We calculate the effective electron mass, formation energy and minimum direct gap of 6 crystals that contain calcium with PBE, using GPAW 26.7.0, and collect the values in the table below.

```
crystal     structure  electron mass (mₑ)  formation energy (eV/atom)  minimum direct gap (eV)
CaF2         fluorite               0.551                       -3.91                      7.4
CaMgF4         Cmc2_1               0.603                       -3.65                      6.7
CaBPF10         P-62m               0.775                       -2.97                      7.3
CaZr2PbO6        Pmm2               0.898                       -2.84                      3.3
CaTiSnPbO6        I-4               0.605                       -2.22                      2.5
CaReH9       P6_3/mmc               1.581                       -0.21                      3.2
```

Crystals with a larger minimum direct gap tend to have a lower formation energy, though the relation is not strict. Compared with CaMgF4, CaBPF10 has a larger minimum direct gap, 7.3 eV against 6.7 eV, but a formation energy that is higher, -2.97 eV/atom against -3.65 eV/atom. The minimum direct gap is largest for CaF2, at 7.4 eV, and smallest for CaTiSnPbO6, at 2.5 eV. Splitting the table, we find a mean minimum direct gap of 7.1 eV for the 3 crystals that contain fluorine and of 3.0 eV for the rest.